**How films with (110) faces compare in density of states near the Fermi level and surface energy**

For 13 films with (110) faces, we calculated the density of states near the Fermi level and surface energy. The calculations used PBE and were carried out in ABINIT.

| crystal | crystal structure | film | DOS within 0.2 eV of the Fermi level (states/eV per atom) | surface energy (J/m²) |
|---|---|---|---|---|
| TaC(110) | rock salt | 14.3 Å | 0.38 | 3.267 |
| W2MoSi6(110) | Fmmm | 7.9 Å | 0.45 | 2.423 |
| Ta(110) | bcc | 18.8 Å | 1.35 | 2.357 |
| TiVSi4(110) | F222 | 6.1 Å | 0.87 | 2.342 |
| HfTiSi4(110) | F222 | 8.5 Å | 0.63 | 2.090 |
| Pt(110) | fcc | 5.6 Å | 1.99 | 1.900 |
| ScP(110) | rock salt | 11.3 Å | 0.24 | 1.525 |
| SrSi2(110) | I4_1/amd | 7.9 Å | 0.49 | 0.678 |
| PtSn4(110) | Ccce | 8.5 Å | 0.48 | 0.534 |
| Li(110) | bcc | 9.7 Å | 0.51 | 0.490 |
| Sn(110) | fcc | 8.5 Å | 0.65 | 0.340 |
| KTl2Bi(110) | Heusler | 8.6 Å | 0.37 | 0.240 |
| K(110) | bcc | 18.7 Å | 0.88 | 0.103 |

At the top of the density of states near the Fermi level scale sits Pt(110), with 1.99 states/eV per atom. At the bottom sits ScP(110), with 0.24 states/eV per atom. There is no clear link between the density of states near the Fermi level and the surface energy in these crystals. Take TiVSi4(110) and K(110). Their density of states near the Fermi level is almost equal, at 0.87 states/eV per atom and 0.88 states/eV per atom. Yet the surface energy is 2.342 J/m² for one and 0.103 J/m² for the other.